For 11 crystals that contain yttrium, the maximum zone-centre phonon frequency without LO shift, volume per atom and elastic constant C33 given below were calculated with PET-MAD-S 1.6 using UPET. Some of the crystals here exist only on paper. Calculations of this type do not decide whether they can be made.

| crystal | max. phonon at Γ, no LO shift (cm⁻¹) | volume per atom (Å³) | C33 (GPa) |
|---|---|---|---|
| YGa2N3 (P-3m1) | 663.8 | 11.047 | 433.12 |
| YSc2AlN4 (R3m) | 702.6 | 11.322 | 425.68 |
| YSc2In2N5 (R3m) | 655.6 | 12.438 | 359.82 |
| Y2Sc5InN8 (P4/mmm) | 625.4 | 12.391 | 356.88 |
| YSc2InN4 (I-4m2) | 512.8 | 12.564 | 329.84 |
| YH2F (P4/mmm) | 1383.0 | 19.632 | 233.70 |
| YIn5N6 (P31m) | 567.4 | 16.018 | 179.23 |
| Y4Zn2CuIr (R-3m) | 175.9 | 21.278 | 128.77 |
| Ca2Y2Sb2C (P-6m2) | 414.1 | 29.184 | 97.76 |
| Y5Si3Ge (P6_3/mcm) | 258.9 | 23.746 | 91.08 |
| Y2ClF (R3m) | 266.8 | 23.781 | 82.93 |

YH2F has the highest maximum zone-centre phonon frequency without LO shift in the table, 1383.0 cm⁻¹, and Y4Zn2CuIr the lowest, 175.9 cm⁻¹. A higher elastic constant C33 tends to go with a higher maximum zone-centre phonon frequency without LO shift in this table. For YSc2In2N5 and YH2F, the elastic constant C33 is 359.82 GPa and 233.70 GPa, and the maximum zone-centre phonon frequency without LO shift is 655.6 cm⁻¹ and 1383.0 cm⁻¹. Here the crystal with the higher elastic constant C33 has the lower maximum zone-centre phonon frequency without LO shift, against the tendency. Another exception is Y4Zn2CuIr compared with Y2ClF. Although Y4Zn2CuIr has the higher elastic constant C33, 128.77 GPa against 82.93 GPa for Y2ClF, it has a lower maximum zone-centre phonon frequency without LO shift: 175.9 cm⁻¹ against 266.8 cm⁻¹.